We consider 20 crystals that contain lutetium. Their band gap and formation energy were computed in VASP 6.6.1 at the LAK level and are listed below. One column differs in kind. The mean atomic mass follows from the formula and is not a calculated result.

| crystal | mean atomic mass (u) | band gap (eV) | formation energy (eV/atom) |
|---|---|---|---|
| LuRu2Si2 (I4/mmm) | 86.7 | 0.000 | -0.9039 |
| LuIr (CsCl type) | 183.6 | 0.000 | -1.0994 |
| Lu3MgO (Pm-3m) | 113.0 | 0.000 | -1.2036 |
| LuPtSb (half-Heusler) | 163.9 | 0.000 | -1.2811 |
| Sr2LuFeO6 (Fm-3m) | 50.2 | 0.889 | -2.7666 |
| La2LuAlO6 (P4/mmm) | 57.6 | 1.791 | -3.5066 |
| LuNbO4 (P-4m2) | 55.3 | 1.818 | -3.2173 |
| LuScIn2N4 (Cm) | 63.2 | 1.875 | -0.9717 |
| CsLuSeS (P2/m) | 104.7 | 2.431 | -1.9871 |
| CsLuS2 (R-3m) | 93.0 | 2.663 | -2.1157 |
| LuTaO4 (Cmmm) | 70.0 | 3.249 | -3.5227 |
| LuScO3 (R3m) | 53.6 | 3.475 | -3.8325 |
| LuScO3 (P3m1) | 53.6 | 4.165 | -3.7748 |
| LuYH6O6 (P-6) | 26.1 | 4.168 | -2.1460 |
| LaLuAl2O6 (Imm2) | 46.4 | 5.120 | -3.5986 |
| LaLuAl2O6 (R32) | 46.4 | 5.562 | -3.5891 |
| LuYAl2O6 (R32) | 41.4 | 5.993 | -3.6059 |
| LuScF6 (P2/m) | 41.7 | 6.346 | -4.4051 |
| LaLuF6 (P2/m) | 53.5 | 7.157 | -4.4985 |
| LuYF6 (P2/m) | 47.2 | 7.826 | -4.5355 |

Among these crystals, the formation energy of LuRu2Si2 is highest, namely -0.9039 eV/atom. That of LuYF6 is lowest, namely -4.5355 eV/atom. The formation energy and the band gap tend to move in opposite directions. Where the formation energy is higher, the band gap is mostly smaller. Not every pair follows this. CsLuS2 has a formation energy of -2.1157 eV/atom, and La2LuAlO6 one of -3.5066 eV/atom. The band gap of CsLuS2 is larger, however, at 2.663 eV compared with 1.791 eV. LaLuAl2O6 (R32) and LuScO3 (R3m) also run against the tendency. With -3.5891 eV/atom, the formation energy of LaLuAl2O6 (R32) is higher than the -3.8325 eV/atom of LuScO3 (R3m). The band gap of LaLuAl2O6 (R32), at 5.562 eV, is larger than that of LuScO3 (R3m), at 3.475 eV. Consider the 3 crystals that contain fluorine. Their mean formation energy is -4.4797 eV/atom. The remaining crystals average -2.5366 eV/atom. These calculations cannot tell us whether every crystal listed can be made. Some are known only on paper.